This file holds surface energy and mean nearest-neighbour distance for 10 films that contain carbon. The values come from PBE calculations run in GPAW 26.7.0.

\begin{tabular}{lrrrr}
\hline
crystal & crystal structure & film & surface energy (J/m²) & mean nearest-neighbour distance (Å) \\
\hline
Si3GeC2(100) & C2 & 5.1 Å & 1.1 & 1.9644 \\
TiTa2C3(001) & Immm & 14.1 Å & 3.6 & 2.1761 \\
Si2Ge2SnC(010) & Cm & 3.7 Å & 0.6 & 2.0698 \\
SrC2(110) & I4/mmm & 11.6 Å & 0.3 & 1.7660 \\
NbGaC2(10-10) & P6\_3mc & 8.9 Å & 1.7 & 1.9778 \\
GeSn2C(11-20) & R3m & 7.9 Å & 0.5 & 2.3000 \\
Hf2VC3(100) & C2/m & 13.5 Å & 1.4 & 2.1508 \\
GeC(11-20) & R-3m & 4.9 Å & 1.4 & 1.7085 \\
Nb2TeC(100) & Imm2 & 4.8 Å & 1.0 & 2.2464 \\
Al2TeC(11-20) & R3m & 5.5 Å & 0.7 & 2.1059 \\
\hline
\end{tabular}

The surface energy is highest for TiTa2C3(001) and lowest for SrC2(110). The values are 3.6 J/m² and 0.3 J/m². Knowing the surface energy of a crystal here does not help predict its mean nearest-neighbour distance.